This table records the calculated minimum direct gap and ionisation energy for 12 films that contain zinc. All calculations were done with PBE0@PBE in GPAW 26.7.0. The calculations started from crystal structures that had been relaxed with PBEsol.

```
crystal         crystal structure                     film  minimum direct gap (eV)  ionisation energy (eV)
BaZnF4(110)                Cmc2_1                    8.0 Å                    7.738                    8.59
Sr2ZnWO6(010)              P2_1/c                    5.6 Å                    5.515                    6.89
MgZnSeS(11-20)               P3m1                    4.0 Å                    4.908                    7.53
MgZn3O4(010)                   Cm                    6.5 Å                    4.338                    7.79
ZnCdSeS(11-20)                R3m                    4.1 Å                    3.941                    6.96
Zn2PI(11-20)                 P3m1                    8.1 Å                    3.549                    6.31
MgZnTe2(11-20)                R3m                    6.6 Å                    3.473                    6.31
ZnHgSeS(11-20)                R3m                    4.1 Å                    3.387                    6.74
Zn3SbP5(001)                    –  14 Å, Sb at the surface                    3.141                    5.20
ZnCdTe2(110)                I-42d                    6.7 Å                    3.114                    6.08
ZnGeP2(110)                 I-42d                    3.8 Å                    2.819                    6.52
K4ZnAs2(11-20)               R-3m                   14.2 Å                    1.649                    3.65
```

A higher ionisation energy tended to go with a larger minimum direct gap in this set. MgZn3O4(010) did not follow this tendency. Its ionisation energy was higher than that of Sr2ZnWO6(010) (7.79 eV against 6.89 eV), yet its minimum direct gap was smaller, at 4.338 eV against 5.515 eV. The largest minimum direct gap in the table was found for BaZnF4(110) (7.738 eV), the smallest minimum direct gap for K4ZnAs2(11-20) (1.649 eV).